For 11 crystals of two elements, the minimum direct gaps are given in the following table. The values were obtained from calculations with AM05 in Elk 10.4.9. Before these calculations, the crystal structures had been relaxed with r2SCAN. Unlike the other values, the mean atomic mass is not a calculated result. It is taken from the formula.

\begin{tabular}{lrrr}
\hline
crystal & structure & minimum direct gap (eV) & mean atomic mass (u) \\
\hline
Li2O & antifluorite & 5.50 & 10.0 \\
TiO2 & rutile & 1.83 & 26.6 \\
CdH2 & rutile & 1.73 & 38.1 \\
ZrO2 & fluorite & 3.75 & 41.1 \\
SiGe & zinc blende & 1.65 & 50.4 \\
Rb2O & antifluorite & 2.22 & 62.3 \\
TaN & I4\_1md & 0.81 & 97.5 \\
Rb2Te & antifluorite & 2.20 & 99.5 \\
PbS & rock salt & 0.41 & 119.6 \\
SnTe & P6\_3/mmc & 0.43 & 123.2 \\
PbSe & rock salt & 0.36 & 143.1 \\
\hline
\end{tabular}

The smallest minimum direct gap in this set, 0.36 eV, belongs to PbSe, and the largest minimum direct gap, 5.50 eV, belongs to Li2O. A larger minimum direct gap mostly goes with a lower mean atomic mass in this table, but not in every case. The trend does not hold everywhere. Compared with CdH2, Rb2O has a larger minimum direct gap (2.22 eV against 1.73 eV), but its mean atomic mass is higher (62.3 u against 38.1 u). For the 4 crystals that contain oxygen, the minimum direct gap averages 3.33 eV. The remaining crystals average 1.08 eV.